Computed density and lattice parameter a for crystals of space group P4/nbm

The table holds 8 crystals of space group P4/nbm. It lists their density and lattice parameter a. UPET was used to compute these with PET-OMAD-S. The mean atomic mass does not come from the calculations. The formula fixes it.

| crystal | density (g/cm³) | mean atomic mass (u) | a (Å) |
|---|---|---|---|
| ZrTiO4 | 5.407 | 33.8 | 5.069 |
| VSbO4 | 5.574 | 39.4 | 5.448 |
| BiVO4 | 7.188 | 54.0 | 5.597 |
| HfTiO4 | 7.846 | 48.4 | 5.039 |
| ZrHfO4 | 8.507 | 55.6 | 5.080 |
| HfSnO4 | 9.037 | 60.2 | 5.148 |
| PtPb4 | 12.657 | 204.8 | 6.711 |
| Ta4BC | 15.881 | 124.4 | 5.648 |

The largest lattice parameter a belongs to PtPb4, with 6.711 Å. The smallest belongs to HfTiO4, with 5.039 Å. The mean atomic mass mostly grows with the lattice parameter a. A few crystals may break this pattern. An exception: VSbO4 has a lattice parameter a of 5.448 Å, above the 5.080 Å of ZrHfO4. Its mean atomic mass, 39.4 u, is lower than the 55.6 u of ZrHfO4. BiVO4 and HfSnO4 are also an exception. BiVO4 has the larger lattice parameter a, with 5.597 Å against 5.148 Å. Yet its mean atomic mass is lower, with 54.0 u against 60.2 u. BiVO4 and Ta4BC have nearly the same lattice parameter a, 5.597 Å and 5.648 Å. Their mean atomic mass differs clearly, 54.0 u against 124.4 u.